Calculated band gaps of crystals that contain zinc

For 9 crystals that contain zinc, I calculated the band gaps with HSE06 as implemented in VASP. The results are collected in the following table. Prior to these calculations, the crystal structures were relaxed with r2SCAN. Note on the mean atomic mass: it follows from the formula and does not depend on the calculations.

\begin{tabular}{lrrr}
\hline
crystal & structure & mean atomic mass (u) & band gap (eV) \\
\hline
HfZn3SnO7 & I4mm & 50.4 & 0.0 \\
Zn4SiSnO8 & F-43m & 38.3 & 3.2 \\
Zn4PbSe2S3 & I4mm & 72.3 & 0.0 \\
Zn3Hg2Te5 & I-4m2 & 123.5 & 1.0 \\
LiZnSb & P6\_3mc & 64.7 & 1.0 \\
MgZn2CdS4 & Cm & 49.5 & 3.1 \\
ZnSnO3 & Pnma & 46.4 & 3.1 \\
ZnGeAs2 & Aem2 & 72.0 & 0.4 \\
Ti3Zn2O8 & R-3m & 31.0 & 3.5 \\
\hline
\end{tabular}

- I find a mean band gap of 2.5 eV for the 4 crystals that contain oxygen, and 1.1 eV for the rest.
- In general, the mean atomic mass is lower where the band gap is larger, though not in every case.
- This does not hold for Zn3Hg2Te5 and HfZn3SnO7. Although the band gap of Zn3Hg2Te5 is larger (1.0 eV compared with 0.0 eV), its mean atomic mass of 123.5 u is higher than the 50.4 u of HfZn3SnO7.